# Crystals of space group P4/mmm: calculated maximum atomic spin moment and degree of spin polarisation near the Fermi level

The table lists the maximum atomic spin moment and degree of spin polarisation near the Fermi level of 11 crystals of space group P4/mmm, calculated with PBEsol in GPAW 26.7.0.

```
crystal	max. spin moment of an atom (μB)	degree of spin polarisation (%)
Sc2InCo	0.785	6.3
Na5NiSO2	0.800	100.0
MnFeNiPt	3.065	31.3
Ta2FeRu	1.432	37.9
La2MnAlO6	2.944	48.3
Co2PtSi3	0.416	43.0
Sr2MnFeO6	2.825	31.6
MnCo2Ni2Ru5	2.429	32.7
TiRuCN	0.178	6.3
Co2NiCu	1.683	74.8
Mn6SiSnC2	0.969	36.2
```

No clear trend links the maximum atomic spin moment to the degree of spin polarisation near the Fermi level among these crystals. Among the 4 crystals that contain nickel, the degree of spin polarisation near the Fermi level averages 59.7 %. Among the remaining crystals it averages 29.9 %.